Below are the calculated substitution energy, change in volume per atom and distance to the site's neighbours of 11 point defects in crystals that contain zirconium. All values come from r2SCAN+D3(BJ) calculations in VASP 6.6.1.

| crystal | crystal structure | defect | substitution energy (eV) | change in volume (%) | mean distance to neighbours (Å) |
|---|---|---|---|---|---|
| ZrHfS4 | P-3m1 | Sb-doped, cell of 24 atoms | 3.6 | 2.215 | 2.93 |
| ZrHf2SeS5 | P3m1 | Sb-doped, cell of 36 atoms | 2.8 | 0.638 | 2.93 |
| ZrCl3 | P6_3/mcm | Sn-doped, cell of 24 atoms | 2.7 | 4.202 | 2.85 |
| ZrSnSe4 | P-3m1 | Bi-doped, cell of 24 atoms | 1.1 | 1.657 | 2.83 |
| ZrHfTa2Te8 | P2/m | Nb-doped, cell of 24 atoms | -0.4 | -0.047 | 2.82 |
| ZrTe2 | CdI2 type | Ta-doped, cell of 27 atoms | 2.2 | -1.564 | 2.82 |
| ZrHf2S6 | P-3m1 | Cl-doped, cell of 36 atoms | -0.2 | -0.175 | 2.67 |
| ZrTiSe2S2 | Pm | Cl-doped, cell of 24 atoms | -0.5 | 0.343 | 2.66 |
| ZrPt2Se6 | P-3m1 | Hf-doped, cell of 36 atoms | 0.0 | 0.117 | 2.66 |
| ZrHf2Te2Se4 | P3m1 | P-doped, cell of 36 atoms | 1.9 | -1.608 | 2.55 |
| Zr2HfS6 | P-3m1 | Ti-doped, cell of 36 atoms | 1.2 | -1.140 | 2.47 |

Of the crystals listed, Sn-doped ZrCl3 has the largest change in volume per atom (4.202 %) and P-doped ZrHf2Te2Se4 the smallest (-1.608 %). Crystals with a larger distance to the site's neighbours mostly have a larger change in volume per atom as well.

Ta-doped ZrTe2 does not follow this tendency: its distance to the site's neighbours is larger than that of Cl-doped ZrTiSe2S2 (2.82 Å compared with 2.66 Å), yet its change in volume per atom is smaller (-1.564 % compared with 0.343 %). A similar distance to the site's neighbours does not imply a similar change in volume per atom: Bi-doped ZrSnSe4 and Ta-doped ZrTe2 have 2.83 Å and 2.82 Å in the first, but 1.657 % and -1.564 % in the second. Averaged over the 3 crystals that contain tellurium, the change in volume per atom is -1.073 %, compared with 0.982 % for the rest.